### Band gaps of crystals that contain fluorine

This screening covered 9 crystals that contain fluorine. Their band gaps were computed with PBEsol+SOC in the unnamed code and are collected in the table. Keep in mind that the mean atomic mass is taken from the formula and is not an output of the calculations.

| crystal | structure | band gap (eV) | mean atomic mass (u) |
|---|---|---|---|
| BaLiF3 | cubic perovskite | 6.57 | 40 |
| SrF2 | fluorite | 6.79 | 42 |
| CsCaF3 | cubic perovskite | 7.05 | 46 |
| CdF2 | fluorite | 2.99 | 50 |
| TlCdF3 | cubic perovskite | 3.49 | 75 |
| BaBrF | P4/nmm | 4.54 | 79 |
| HgF2 | fluorite | 0.38 | 80 |
| BaFI | P4/nmm | 3.50 | 94 |
| TlF | Pbcm | 2.70 | 112 |

The band gap ranges from 0.38 eV for HgF2 to 7.05 eV for CsCaF3. Sorting the table by mean atomic mass shows the band gap mostly decreasing as the mean atomic mass increases. The trend has exceptions. CsCaF3 has a higher mean atomic mass than BaLiF3 (46 u against 40 u), yet its band gap, 7.05 eV, is larger than that of BaLiF3, 6.57 eV. BaBrF and HgF2 have nearly the same mean atomic mass (79 u and 80 u), but their band gap differs clearly: 4.54 eV against 0.38 eV.